### Volume per atom and effective hole mass of crystals that contain germanium

Here we turn to 10 crystals that contain germanium. Their volume per atom and effective hole mass, as calculated with rev-vdW-DF2 in VASP, are listed in the table that follows. We should add that the mean atomic mass does not come from the calculations, since it is fixed by the chemical formula alone.

| crystal | volume per atom (Å³) | mean atomic mass (u) | hole mass (mₑ) |
|---|---|---|---|
| GeSnBi4S8 (C2/m) | 25.04 | 91.70 | 0.48 |
| GePbO2 (Cm) | 17.52 | 77.96 | 2.28 |
| GePbI2Cl2 (R-3m) | 33.16 | 100.75 | 1.53 |
| GeSnSe2S2 (P1) | 27.54 | 68.90 | 0.47 |
| Ge4SeS3 (Imm2) | 20.88 | 58.21 | 0.13 |
| GeO (Cmc2_1) | 15.07 | 44.31 | 1.17 |
| Ge2SeS (Pmc2_1) | 22.32 | 64.07 | 0.44 |
| Ge4TeSe3 (P4mm) | 24.07 | 81.88 | 0.10 |
| Ge3SnTe2S2 (Pm) | 25.75 | 81.99 | 0.69 |
| GeSnO2 (Cm) | 16.56 | 55.83 | 1.10 |

In the table, GePbO2 has the largest effective hole mass and Ge4TeSe3 the smallest, with values of 2.28 mₑ and 0.10 mₑ respectively. Setting the effective hole mass beside the volume per atom, we see no recognizable trend in the values of this table.